The table lists 15 crystals that contain aluminium with their elastic constant C11, maximum zone-centre phonon frequency without LO shift, Young's modulus and elastic constant C13, calculated with LDA in CP2K.

| crystal | structure | C11 (GPa) | max. phonon at Γ, no LO shift (cm⁻¹) | Young's modulus (GPa) | C13 (GPa) |
|---|---|---|---|---|---|
| GaAlSb2 | R3m | 106 | 325 | 83 | 28.3 |
| Al2GaInSb4 | P-4m2 | 99 | 332 | 75 | 40.0 |
| Al2GaSb3 | I-4m2 | 106 | 343 | 83 | 40.8 |
| Al2InAsP2 | P3m1 | 137 | 425 | 103 | 41.8 |
| AlGa3P4 | P-4m2 | 173 | 460 | 136 | 64.4 |
| AlSbPN | R3m | 153 | 605 | 102 | 36.7 |
| AlBSbAs | R3m | 171 | 612 | 143 | 36.2 |
| InAlN2 | R-3m | 422 | 618 | 347 | 96.7 |
| AlAsPN | R3m | 140 | 662 | 76 | 42.6 |
| YAlN2 | P-6m2 | 214 | 669 | 154 | 88.7 |
| Al2GaInO6 | R3 | 401 | 702 | 274 | 122.4 |
| GaAlN2 | R3m | 328 | 724 | 230 | 37.1 |
| Al3BiO6 | R3 | 369 | 748 | 258 | 91.6 |
| AlBSbN | P-6m2 | 325 | 947 | 92 | 8.1 |
| AlBAsN | P-6m2 | 406 | 964 | 120 | 6.3 |

Maximum zone-centre phonon frequency without LO shift: maximum for AlBAsN (964 cm⁻¹), minimum for GaAlSb2 (325 cm⁻¹). Where the maximum zone-centre phonon frequency without LO shift is higher, the elastic constant C11 is mostly higher too. An exception is AlBSbN: its maximum zone-centre phonon frequency without LO shift is higher than that of InAlN2 (947 cm⁻¹ against 618 cm⁻¹), yet its elastic constant C11 is lower (325 GPa against 422 GPa). The tendency is also not followed by AlAsPN when compared with AlGa3P4. Although a higher maximum zone-centre phonon frequency without LO shift is recorded for AlAsPN (662 cm⁻¹, against 460 cm⁻¹ for AlGa3P4), its elastic constant C11 of 140 GPa is lower than that of AlGa3P4, which is 173 GPa. Similar maximum zone-centre phonon frequency without LO shift, different elastic constant C11: AlBSbAs has 612 cm⁻¹ and 171 GPa, InAlN2 has 618 cm⁻¹ and 422 GPa. Split by whether they contain boron, the crystals give mean maximum zone-centre phonon frequencies without LO shift of 841 cm⁻¹ (3 crystals) and 551 cm⁻¹ (the rest).